# Table of maximum shift of a host atom and maximum gap near the Fermi level for point defects in crystals that contain tantalum

Below are the maximum shift of a host atom and maximum gap near the Fermi level for 18 point defects in crystals that contain tantalum. All values were calculated with PBEsol using VASP.

| crystal | crystal structure | defect | max. shift of a host atom (Å) | max. gap near the Fermi level (eV) |
|---|---|---|---|---|
| Ta2O5 | Cmmm | P interstitial, cell of 29 atoms | 0.88 | 1.24 |
| TaSbO5 | Amm2 | Li interstitial, cell of 29 atoms | 0.21 | 1.24 |
| TaNbAg2O6 | R-3 | Nb-on-Ta antisite, cell of 40 atoms | 0.01 | 1.27 |
| TaVO5 | P4/nmm | V-on-Ta antisite, cell of 28 atoms | 0.18 | 1.31 |
| TaNbO5 | Amm2 | Nb interstitial, +1% biaxial strain in the (001) plane, cell of 29 atoms | 1.02 | 1.36 |
| K3Ta2NbO9 | P4/mmm | Nb-on-Ta antisite, cell of 30 atoms | 0.01 | 1.57 |
| Ta2Cd2O7 | Fd-3m | Ta vacancy, cell of 43 atoms | 0.79 | 1.93 |
| BaLi2Ta2O7 | I4/mmm | Li vacancy, cell of 23 atoms | 0.11 | 2.16 |
| NaTaGeO5 | C2/c | Ta vacancy, cell of 31 atoms | 0.66 | 2.33 |
| LiTa2AgO6 | R3 | Ag vacancy, cell of 39 atoms | 0.14 | 2.34 |
| LaTaO4 | P2_1/c | Ta vacancy, cell of 23 atoms | 1.38 | 2.47 |
| NaLiTaNbO6 | C2 | O vacancy (site 1 of 3), cell of 29 atoms | 0.22 | 2.56 |
| Lu2TaNbO8 | P2 | Nb-on-Lu antisite (site 2 of 2), cell of 24 atoms | 0.12 | 2.88 |
| Sc2TaNbO8 | P2 | O vacancy (site 4 of 4), cell of 23 atoms | 0.08 | 2.88 |
| LiTaO3 | R3c | O interstitial, cell of 41 atoms | 0.76 | 3.12 |
| Li4TaAlO6 | Amm2 | Li vacancy (5-fold site), cell of 35 atoms | 0.18 | 3.16 |
| Sr2TaInO6 | C2/m | Li interstitial, cell of 31 atoms | 0.67 | 3.52 |
| YTaO4 | P2/c | H interstitial, cell of 25 atoms | 0.19 | 3.87 |

Similar maximum shift of a host atom does not mean similar maximum gap near the Fermi level. For the Ta vacancy in NaTaGeO5 and the Li interstitial in Sr2TaInO6 the maximum shift of a host atom is 0.66 Å and 0.67 Å, the maximum gap near the Fermi level 2.33 eV and 3.52 eV. Comparing the maximum shift of a host atom with the maximum gap near the Fermi level does not reveal any clear pattern here.